# Computed formation energies for crystals of two elements

For 13 crystals of two elements, the formation energies were calculated with SevenNet-l3i5 using SevenNet 0.13.0. The results are tabulated below. The mean atomic mass in the table was not calculated in these runs. It follows from the formula.

\begin{tabular}{lrr}
\hline
crystal & mean atomic mass (u) & formation energy (eV/atom) \\
\hline
BiTe (rock salt) & 168.3 & -0.08 \\
CrPb2 (P6\_222) & 155.5 & 0.47 \\
AlPt3 (Cu3Au type) & 153.1 & -0.71 \\
PtMo (P-3m1) & 145.5 & 0.05 \\
AlAu2 (P6\_3/mmc) & 140.3 & -0.31 \\
IrGe (C2/m) & 132.4 & -0.26 \\
In4Ag (I4/mmm) & 113.4 & -0.01 \\
WSi (CsCl type) & 106.0 & 0.00 \\
Au2S3 (Fdd2) & 98.0 & 0.08 \\
PbS2 (I4/mcm) & 90.4 & -0.30 \\
Ti3Ag5 (Amm2) & 85.4 & 0.07 \\
FeSi (P2\_13) & 42.0 & -0.55 \\
SrH2 (fluorite) & 29.9 & -0.55 \\
\hline
\end{tabular}

Comparing the mean atomic mass with the formation energy gave no clear pattern for this set.